For 10 films with (10-10) faces that contain nitrogen, surface energy and mean nearest-neighbour distance were computed with UPET 0.3.1 at the PET-MAD-S 1.6 level and are collected below.

| crystal | crystal structure | film | surface energy (J/m²) | mean nearest-neighbour distance (Å) |
|---|---|---|---|---|
| TaN(10-10) | P-62m | 10.6 Å | 3.46 | 2.0095 |
| Ta2NbN3(10-10) | P-62c | 4.5 Å | 3.12 | 1.9958 |
| Sc2GaN3(10-10) | P-3m1 | 8.1 Å | 3.06 | 2.0181 |
| ZrTi2N3(10-10) | P-3m1 | 5.3 Å | 2.90 | 1.9603 |
| NbN(10-10) | NiAs type | 5.1 Å | 2.23 | 2.1176 |
| TaMoN2(10-10) | P-3m1 | 5.0 Å | 1.99 | 2.1053 |
| MoN(10-10) | NiAs type | 7.5 Å | 1.59 | 2.1237 |
| InN(10-10) | wurtzite | 6.1 Å | 1.31 | 2.0650 |
| WN(10-10) | wurtzite | 5.0 Å | 0.66 | 1.9031 |
| B6As2PN3(10-10) | P31m | 8.9 Å | -0.88 | 1.6420 |

We see no systematic dependence of surface energy on mean nearest-neighbour distance here.